# Change in volume per atom and density of states near the Fermi level computed for a set of point defects in crystals that contain tin

The change in volume per atom and density of states near the Fermi level given here for 17 point defects in crystals that contain tin are results of r2SCAN calculations run in VASP.

```
crystal,crystal structure,defect,change in volume (%),DOS within 0.4 eV of the Fermi level (states/eV per atom)
MnNi2Sn,Heusler,25% Sb,0.2,0.55
Cd2SnSe2S,P3m1,25% Ga,-1.7,0.19
Si2GeSn,P3m1,12.5% In,2.8,0.15
SiGe5Sn4,R3m,6.67% N,-3.1,0.17
Si3GeSnC3,Pm,16.7% B,1.7,0.06
AuSn,NiAs type,12.5% Y,0.8,0.37
Hf2SnC,P6_3/mmc,25% Pb,0.9,0.34
SnGeSiC,P6_3mc,"In-doped, cell of 32 atoms",1.6,0.10
In3Au2Sn,R-3m,25% Cd,3.3,0.34
Si3Ge4Sn3C2,Pmm2,25% As,0.9,0.25
AgSnSe2,R-3m,14.3% Ti,-0.8,0.28
Li2ZnPd4Sn,R-3m,"Ag-doped, cell of 32 atoms",1.3,0.35
SiSn,I-4m2,16.7% B,-6.8,0.19
Si4Ge3Sn,P3m1,25% Al,3.4,0.23
LiPd2Sn,Heusler,"Cu-doped, cell of 32 atoms",-0.3,0.36
Cu3Sn,P6_3/mmc,8.33% Pt,1.7,0.30
Nb2SnC,P6_3/mmc,12.5% O,0.0,0.48
```

Sorting by the change in volume per atom gives no clear order in the density of states near the Fermi level.